What follows are calculated defect formation energy and gap between filled and empty levels for 7 point defects in crystals that contain silicon. I did the calculations in GPAW 26.7.0 at the PBE level.

| crystal | crystal structure | defect | defect formation energy (eV) | gap between filled and empty levels (eV) |
|---|---|---|---|---|
| Si3Ge3N8 | Pm | Si-on-Ge antisite (site 2 of 3), cell of 28 atoms | -2.47 | 3.12 |
| Si3Sn2C5 | Cm | Si-on-Sn antisite (site 1 of 2), cell of 30 atoms | -2.00 | 1.21 |
| SiGe6Sn5 | P31m | Ge vacancy (site 3 of 3), cell of 35 atoms | 1.93 | 0.03 |
| SiO2 | C2 | H interstitial, cell of 25 atoms | 2.27 | 4.70 |
| Si3Ge5 | P-43m | Ge vacancy (next to 4 Ge), cell of 31 atoms | 2.73 | 0.00 |
| SiGe3 | R-3m | Ge interstitial, cell of 33 atoms | 3.01 | 0.00 |
| Si3N4 | P31c | H interstitial, cell of 29 atoms | 3.91 | 0.00 |

There is a loose tendency for crystals with a larger gap between filled and empty levels to have a lower defect formation energy. Compare the H interstitial in SiO2 with the Si-on-Sn antisite in Si3Sn2C5. The gap between filled and empty levels of the H interstitial in SiO2 is 4.70 eV, that of the Si-on-Sn antisite in Si3Sn2C5 1.21 eV, but the defect formation energy of the H interstitial in SiO2, 2.27 eV, is higher than that of the Si-on-Sn antisite in Si3Sn2C5, -2.00 eV. For the defect energies, atoms are exchanged with the pure elements, and the defects carry no charge.